### Calculated minimum direct gaps for crystals that contain magnesium

This table holds the minimum direct gaps of 6 crystals that contain magnesium, calculated with PBE+U in GPAW. I did not relax the structures with the method used for these numbers. They were relaxed with PBE first. I did not calculate the mean atomic mass. It is fixed by the formula of each crystal.

```
crystal           mean atomic mass (u)  minimum direct gap (eV)
MgCd2SnO4 (Pmm2)                 53.98                     1.74
MgZnO2 (P-6m2)                   30.42                     1.92
MgO (wurtzite)                   20.15                     3.44
MgCd5O6 (Cm)                     56.86                     0.15
MgGeO2 (P3m1)                    32.23                     1.74
Mg2As2O7 (C2/m)                  28.22                     3.00
```

As a rule in this table, a higher mean atomic mass goes together with a smaller minimum direct gap. I get the largest minimum direct gap for MgO, at 3.44 eV, and the smallest minimum direct gap for MgCd5O6, at 0.15 eV.